Calculated elastic constant C12 and minimum direct gap of crystals of three elements

The following table reports calculated elastic constant C12 and minimum direct gap for 10 crystals of three elements, obtained with rev-vdW-DF2 in CP2K. The mean atomic mass is determined by the composition and is therefore not an outcome of the calculations.

```
crystal                    C12 (GPa)  mean atomic mass (u)  minimum direct gap (eV)
SrZrO3 (cubic perovskite)      73.23                  45.4                    3.618
SnSiO4 (F-43m)                 96.45                  35.1                    2.721
WSeS (R3m)                     47.67                  98.3                    1.743
BaAl2Te4 (I422)                18.40                 100.2                    1.715
Zn3CdS4 (P-43m)                56.93                  54.6                    1.546
HfSeS (P-3m1)                  25.87                  96.5                    0.953
HfSnSe4 (P-3m1)                25.72                 102.2                    0.948
SrZrN2 (R-3m)                  77.97                  51.7                    0.674
SnSeS (P-3m1)                  29.51                  76.6                    0.628
In2BP3 (I-4m2)                 34.40                  55.6                    0.273
```

Of all entries, the elastic constant C12 is highest for SnSiO4, at 96.45 GPa, and lowest for BaAl2Te4, at 18.40 GPa. For the majority of entries, a crystal whose elastic constant C12 is higher than that of another has a lower mean atomic mass. This trend is not without exceptions. WSeS has a higher elastic constant C12 than SnSeS (47.67 GPa against 29.51 GPa), yet its mean atomic mass is higher (98.3 u against 76.6 u). Separating the 4 crystals that contain selenium from the rest gives mean values of the elastic constant C12 of 32.19 GPa and 59.56 GPa, respectively.